Distance to the site's neighbours, substitution energy and change in volume per atom of point defects in crystals that contain boron

The table below lists 11 point defects in crystals that contain boron with their distance to the site's neighbours, substitution energy and change in volume per atom, all of them calculated with PET-OMat-S in UPET.

```
crystal   crystal structure                      defect  mean distance to neighbours (Å)  substitution energy (eV)  change in volume (%)
NbB                    Cmcm  Al-doped, cell of 28 atoms                            2.120                       2.5                   3.3
Mo3B2                P4/mbm   C-doped, cell of 30 atoms                            2.084                       1.8                  −0.4
InBO3                  R-3c  Si-doped, cell of 40 atoms                            1.590                       1.4                   1.8
CaPtB2O6                R-3  Ga-doped, cell of 40 atoms                            2.022                      −2.8                  −0.5
LaB6                  Pm-3m  Ba-doped, cell of 56 atoms                            3.079                       1.0                   1.0
GaBP2                  P3m1  Mg-doped, cell of 36 atoms                            2.387                       0.7                   0.2
B2PN                    R3m  Ge-doped, cell of 52 atoms                            1.860                       4.8                   2.9
BAs             zinc blende  Hg-doped, cell of 32 atoms                            2.459                       3.0                   5.5
OsB2                   Pmmn  Mo-doped, cell of 24 atoms                            2.247                      −0.7                  −0.1
B3AsP2                 Imm2   S-doped, cell of 30 atoms                            2.018                       0.5                  −1.3
YCo4B                P6/mmm  Ca-doped, cell of 36 atoms                            3.125                       1.2                   0.4
```

Looking across the table, a larger change in volume per atom tends to come with a higher substitution energy. Compare Ba-doped LaB6 with C-doped Mo3B2. The change in volume per atom is larger for Ba-doped LaB6 (1.0 % against −0.4 %), but the substitution energy of Ba-doped LaB6 is lower (1.0 eV against 1.8 eV). Ge-doped B2PN comes out with the highest substitution energy in the table, 4.8 eV, while Ga-doped CaPtB2O6 has the lowest, −2.8 eV. These are neutral defects, and each energy is for atoms exchanged with the pure elements.